Calculated Poisson's ratio, transverse speed of sound and longitudinal speed of sound of crystals that contain zinc

The Poisson's ratio, transverse speed of sound and longitudinal speed of sound of 12 crystals that contain zinc have been calculated with optB88-vdW, using CP2K 2026.2. The results are collected in the following table. The values of mean atomic mass were obtained from the formula, not from the calculations.

```
crystal               mean atomic mass (u)  Poisson's ratio  transverse speed of sound (km/s)  longitudinal speed of sound (km/s)
KZnBi (P4/nmm)                         104            0.306                             1.333                               2.521
HfZn (CsCl type)                       122            0.326                             2.007                               3.947
Zn3HgSeS3 (P3m1)                        71            0.333                             2.091                               4.178
ZrZn (CsCl type)                        78            0.337                             2.372                               4.779
YZn (CsCl type)                         77            0.279                             2.399                               4.330
TiZn3 (Cu3Au type)                      61            0.310                             2.525                               4.812
ZnGeSbP (I2_12_12_1)                    73            0.259                             2.552                               4.473
ZnS (zinc blende)                       49            0.311                             2.775                               5.300
NbZn3 (Cu3Au type)                      72            0.259                             2.982                               5.229
ZnS (rock salt)                         49            0.274                             3.123                               5.595
ZnGeP2 (I-42d)                          50            0.253                             3.262                               5.676
ZnSiN2 (P3m1)                           30            0.263                             4.424                               7.805
```

- The Poisson's ratio ranges from 0.253 for ZnGeP2 to 0.337 for ZrZn.
- A tendency is seen for the Poisson's ratio to fall as the transverse speed of sound rises: a higher transverse speed of sound mostly goes with a lower Poisson's ratio.
- Against the trend, a higher transverse speed of sound is found for ZrZn than for KZnBi (2.372 km/s and 1.333 km/s), whereas the Poisson's ratio of ZrZn is higher: 0.337, compared with 0.306.